### Electron affinity and ionisation energy for a set of films with (11-20) faces

Calculations with PBEsol, carried out in GPAW, give the electron affinity and ionisation energy of the 8 films with (11-20) faces listed below. Prior to the calculations reported here, each structure was relaxed with LDA.

| crystal | crystal structure | film | electron affinity (eV) | ionisation energy (eV) |
|---|---|---|---|---|
| ZnCdO2(11-20) | R3m | 8.3 Å | 4.87 | 5.6 |
| AlInSbP(11-20) | R3m | 6.3 Å | 4.79 | 4.9 |
| MnCdTe2(11-20) | P-3m1 | 4.1 Å | 4.51 | 5.0 |
| GaInAsN(11-20) | R3m | 5.4 Å | 4.46 | 4.6 |
| Na2YTlF8(11-20) | – | 8 Å, Tl at the surface | 4.15 | 7.8 |
| BiSb(11-20) | R3m | 8.8 Å | 4.04 | 4.2 |
| InCuPI(11-20) | R3m | 18.6 Å | 3.87 | 4.7 |
| Cd2TeS(11-20) | P3m1 | 4.3 Å | 3.43 | 5.8 |

The electron affinity spans from 3.43 eV for Cd2TeS(11-20) up to 4.87 eV for ZnCdO2(11-20). Judging from these values, ionisation energy and electron affinity are not related in any evident manner.